**Maximum zone-centre phonon frequency without LO shift and bulk modulus for a set of crystals of space group R3**

For 8 crystals of space group R3, the maximum zone-centre phonon frequency without LO shift and bulk modulus were calculated with PBE+D3(BJ), using GPAW, and the results are collected in the following table.

```json
[
  {"crystal": "ZnGeBr6", "max. phonon at Γ, no LO shift (cm⁻¹)": 237, "bulk modulus (GPa)": 16.68},
  {"crystal": "YScCl6", "max. phonon at Γ, no LO shift (cm⁻¹)": 315, "bulk modulus (GPa)": 15.07},
  {"crystal": "TiPbCl6", "max. phonon at Γ, no LO shift (cm⁻¹)": 315, "bulk modulus (GPa)": 14.27},
  {"crystal": "HfCdCl6", "max. phonon at Γ, no LO shift (cm⁻¹)": 320, "bulk modulus (GPa)": 13.48},
  {"crystal": "TiPbBr6", "max. phonon at Γ, no LO shift (cm⁻¹)": 234, "bulk modulus (GPa)": 12.87},
  {"crystal": "TiPbI6", "max. phonon at Γ, no LO shift (cm⁻¹)": 185, "bulk modulus (GPa)": 12.74},
  {"crystal": "SnPbI6", "max. phonon at Γ, no LO shift (cm⁻¹)": 153, "bulk modulus (GPa)": 11.97},
  {"crystal": "BiSbI6", "max. phonon at Γ, no LO shift (cm⁻¹)": 151, "bulk modulus (GPa)": 11.95}
]
```

The maximum zone-centre phonon frequency without LO shift is highest for HfCdCl6, at 320 cm⁻¹, and lowest for BiSbI6, at 151 cm⁻¹. As a rule, though with some exceptions, the crystals with a higher bulk modulus are also those with a higher maximum zone-centre phonon frequency without LO shift. One departure concerns ZnGeBr6 and HfCdCl6. With a bulk modulus of 16.68 GPa, ZnGeBr6 exceeds HfCdCl6 (13.48 GPa), while its maximum zone-centre phonon frequency without LO shift, at 237 cm⁻¹, is lower than that of HfCdCl6, at 320 cm⁻¹. The series TiPbCl6 315 cm⁻¹, TiPbBr6 234 cm⁻¹, TiPbI6 185 cm⁻¹, in which one element descends its group, shows a maximum zone-centre phonon frequency without LO shift that decreases throughout.